# A look at minimum direct gap and ionisation energy in films with (110) faces

Here are 16 films with (110) faces, each with its minimum direct gap and ionisation energy. The numbers come from calculations with PBE0@PBE, run in GPAW. A separate method, r2SCAN, was used to relax the structures first.

```json
[
  {"crystal": "SiGe(110)", "crystal structure": "zinc blende", "film": "5.9 Å, H-capped", "minimum direct gap (eV)": 2.8, "ionisation energy (eV)": 5.375},
  {"crystal": "Al3SbAs2(110)", "crystal structure": "–", "film": "12 Å, Sb at the surface", "minimum direct gap (eV)": 2.2, "ionisation energy (eV)": 5.451},
  {"crystal": "SiC(110)", "crystal structure": "zinc blende", "film": "7.7 Å, H-capped", "minimum direct gap (eV)": 3.8, "ionisation energy (eV)": 6.068},
  {"crystal": "Al3As2P(110)", "crystal structure": "–", "film": "12 Å, P at the surface", "minimum direct gap (eV)": 2.9, "ionisation energy (eV)": 6.161},
  {"crystal": "Al2InN3(110)", "crystal structure": "Cmc2_1", "film": "9.8 Å", "minimum direct gap (eV)": 3.5, "ionisation energy (eV)": 6.606},
  {"crystal": "CdSe(110)", "crystal structure": "zinc blende", "film": "4.3 Å", "minimum direct gap (eV)": 3.4, "ionisation energy (eV)": 6.702},
  {"crystal": "GaN(110)", "crystal structure": "zinc blende", "film": "8.0 Å", "minimum direct gap (eV)": 3.5, "ionisation energy (eV)": 6.954},
  {"crystal": "KCl(110)", "crystal structure": "CsCl type", "film": "15.9 Å", "minimum direct gap (eV)": 6.3, "ionisation energy (eV)": 6.964},
  {"crystal": "HfSnS4(110)", "crystal structure": "Imma", "film": "10.4 Å", "minimum direct gap (eV)": 2.7, "ionisation energy (eV)": 7.225},
  {"crystal": "Na2PtH6(110)", "crystal structure": "Fm-3m", "film": "10.2 Å", "minimum direct gap (eV)": 5.4, "ionisation energy (eV)": 7.350},
  {"crystal": "Ge2N2O(110)", "crystal structure": "Cmc2_1", "film": "19.7 Å", "minimum direct gap (eV)": 4.5, "ionisation energy (eV)": 7.899},
  {"crystal": "Cs2PtF6(110)", "crystal structure": "Fm-3m", "film": "6.3 Å", "minimum direct gap (eV)": 5.7, "ionisation energy (eV)": 8.457},
  {"crystal": "ZrSiO4(110)", "crystal structure": "I4_1/amd", "film": "7.0 Å", "minimum direct gap (eV)": 7.0, "ionisation energy (eV)": 9.411},
  {"crystal": "SiGeO4(110)", "crystal structure": "C222_1", "film": "10.0 Å", "minimum direct gap (eV)": 6.5, "ionisation energy (eV)": 9.747},
  {"crystal": "GeO2(110)", "crystal structure": "I-42d", "film": "7.2 Å", "minimum direct gap (eV)": 5.0, "ionisation energy (eV)": 9.873},
  {"crystal": "ZnF2(110)", "crystal structure": "rutile", "film": "13.6 Å", "minimum direct gap (eV)": 6.5, "ionisation energy (eV)": 10.671}
]
```

The minimum direct gap is largest for ZrSiO4(110) (7.0 eV) and smallest for Al3SbAs2(110) (2.2 eV). Crystals with a higher ionisation energy tend to have a larger minimum direct gap as well. HfSnS4(110) and SiC(110) go against this tendency. HfSnS4(110) has the higher ionisation energy, 7.225 eV against 6.068 eV. Yet its minimum direct gap is smaller, 2.7 eV against 3.8 eV. A similar case involves Ge2N2O(110) and KCl(110). Here Ge2N2O(110) has the higher ionisation energy of the two, 7.899 eV compared with 6.964 eV. But its minimum direct gap, 4.5 eV, is smaller than the 6.3 eV found for KCl(110). Crystals that contain aluminium number 3 here. They have a mean minimum direct gap of 2.9 eV, while the others have one of 4.9 eV.